### Reading a table of crystals that contain lithium: densities of states near the Fermi level

The densities of states near the Fermi level of 6 crystals that contain lithium appear in the table that follows. They come from calculations with optB86b-vdW, carried out in VASP. Before these calculations were made, each structure was relaxed using PBE. The mean atomic mass is simply worked out from the formula, and so stands apart from the calculated values.

| crystal | structure | DOS within 0.2 eV of the Fermi level (states/eV per atom) | mean atomic mass (u) |
|---|---|---|---|
| LiZrTa | P6_3/mmc | 1.5 | 93.0 |
| Li2FeOsN6 | R-3 | 0.6 | 34.4 |
| Li2ZnSi3 | P3m1 | 0.2 | 27.3 |
| Li6CO | P-6m2 | 0.1 | 8.7 |
| Li6CS | P-6m2 | 0.1 | 10.7 |
| Li6SeC | P-6m2 | 0.1 | 16.6 |

Of the crystals listed, 3 contain carbon. Their mean density of states near the Fermi level is 0.1 states/eV per atom, against 0.8 states/eV per atom for the others. The mean atomic mass and the density of states near the Fermi level broadly rise together: the crystals with a higher mean atomic mass are, for the most part, those with a higher density of states near the Fermi level.